Computed distance to the site's neighbours and substitution energy of selected sodium-doped crystals

Calculations were carried out with VASP 6.6.1 at the r2SCAN level for 8 sodium-doped crystals. The distance to the site's neighbours and substitution energy obtained are listed below.

\begin{tabular}{lrrrr}
\hline
crystal & crystal structure & defect & mean distance to neighbours (Å) & substitution energy (eV) \\
\hline
HfSiO4 & I4\_1/amd & Na-doped, cell of 36 atoms & 2.350 & 13.842 \\
Ba2ZrHfO6 & P4/mmm & Na-doped, cell of 30 atoms & 2.996 & 5.209 \\
CaLa2S4 & I-42d & Na-doped, cell of 28 atoms & 3.070 & 3.430 \\
ZnO & wurtzite & Na-doped, cell of 36 atoms & 2.189 & 1.624 \\
KNO3 & R3m & Na-doped, cell of 35 atoms & 2.674 & 0.523 \\
KH & rock salt & Na-doped, cell of 32 atoms & 2.654 & 0.261 \\
Au & fcc & Na-doped, cell of 27 atoms & 2.905 & -0.926 \\
Ag3SO4F & P-43m & Na-doped, cell of 36 atoms & 2.384 & -3.522 \\
\hline
\end{tabular}

No systematic dependence of the distance to the site's neighbours on the substitution energy can be discerned from these data. The extremes of the distance to the site's neighbours are given by Na-doped CaLa2S4 with 3.070 Å at the upper end and by Na-doped ZnO with 2.189 Å at the lower end.

The defects are treated as neutral, and their energies refer to atoms exchanged with the pure elements.